Calculated density and mean nearest-neighbour distance of crystals that contain palladium

This page gives calculated density and mean nearest-neighbour distance for 11 crystals that contain palladium. The calculations were done in the unnamed code at the r2SCAN level. The mean atomic mass is not a calculated result. It follows directly from the formula.

```
crystal	structure	mean atomic mass (u)	density (g/cm³)	mean nearest-neighbour distance (Å)
FePdB2	Pmn2_1	45.97	8.5	1.9824
PdPtSi	Pm	109.86	12.7	2.4379
NiPd	P4/mmm	82.56	10.6	2.6068
TaPd5	C2/m	118.84	13.0	2.7261
Ca2Pd3Ge	R-3m	78.67	7.0	2.7435
MgPd2Pt5	I4/mmm	151.57	16.7	2.7578
TaPd	CsCl type	143.69	14.4	2.7803
Cs2PdBr4	P4/mmm	98.84	3.8	2.8192
Pd3Sn	Cu3Au type	109.49	11.3	2.8297
NaPd	Fd-3m	64.70	6.1	2.8452
Cs2PdI2Br4	I4/mmm	105.07	4.7	2.8514
```

- In terms of density, Cs2PdBr4 sits at the low end with 3.8 g/cm³ and MgPd2Pt5 at the high end with 16.7 g/cm³.
- On the whole, the mean atomic mass and the density go up together: a higher mean atomic mass tends to come with a higher density.
- Cs2PdBr4 and FePdB2 do not follow this. The mean atomic mass of Cs2PdBr4 is higher (98.84 u versus 45.97 u), but its density of 3.8 g/cm³ is lower than the 8.5 g/cm³ of FePdB2.
- Why is Cs2PdBr4 less dense than FePdB2 when its atoms are heavier? They take up more room, at 42.86 Å³ per atom against 8.94 Å³, and that more than offsets the extra mass.